The defect formation energy and maximum shift of a host atom below are computed values. We got them with PBEsol in VASP 6.6.1, for 6 point defects in crystals that contain sodium.

```
crystal   crystal structure                                                                         defect  defect formation energy (eV)  max. shift of a host atom (Å)
Na2CdCl4               Pbam                                                   Na vacancy, cell of 27 atoms                           4.7                           0.29
NaHO                   Pbcm                                                    H vacancy, cell of 23 atoms                           2.9                           0.21
NaBeSb             P6_3/mmc  Sb-on-Be antisite, −1.6% biaxial strain in the (0001) plane, cell of 24 atoms                           1.6                           0.37
NaSnSb               P6_3mc                                            Sn-on-Na antisite, cell of 24 atoms                           1.1                           0.37
NaZnSb               P4/nmm     Na interstitial, −1.5% biaxial strain in the (001) plane, cell of 25 atoms                           1.1                           0.39
Na3P               P6_3/mmc                                     Na vacancy (9-fold site), cell of 23 atoms                           1.0                           0.48
```

Put the defect formation energy next to the maximum shift of a host atom. Mostly, when one goes up, the other goes down. The trend isn't perfect. Compare the Na vacancy in Na2CdCl4 with the H vacancy in NaHO. Defect formation energy: 4.7 eV and 2.9 eV. Maximum shift of a host atom: 0.29 Å and 0.21 Å. So the Na vacancy in Na2CdCl4 has the higher defect formation energy, but its maximum shift of a host atom is larger. The maximum shift of a host atom runs from 0.21 Å for the H vacancy in NaHO up to 0.48 Å for the Na vacancy in Na3P. All defects here carry no charge. The energies assume atoms are exchanged with the pure elements.